The mean nearest-neighbour distance and density of crystals of space group I4/mmm that contain rhenium

The following table gives calculated mean nearest-neighbour distance and density for 6 crystals of space group I4/mmm that contain rhenium. The calculations used r2SCAN as implemented in the unnamed code.

| crystal | mean nearest-neighbour distance (Å) | density (g/cm³) |
|---|---|---|
| CrRe2MoO12 | 1.8314 | 5.75 |
| CsRe2P2 | 2.6650 | 8.33 |
| ReGe2 | 2.6829 | 12.37 |
| AlRe2 | 2.6299 | 15.57 |
| NbRe2 | 2.7351 | 16.33 |
| Pt3Re | 2.7426 | 21.43 |

The mean nearest-neighbour distance is largest for Pt3Re, with 2.7426 Å, and smallest for CrRe2MoO12, with 1.8314 Å. The density and the mean nearest-neighbour distance tend to rise together in this table. Take AlRe2 and CsRe2P2. The density of AlRe2 is higher, 15.57 g/cm³ against 8.33 g/cm³, but its mean nearest-neighbour distance, 2.6299 Å, is smaller than that of CsRe2P2, 2.6650 Å.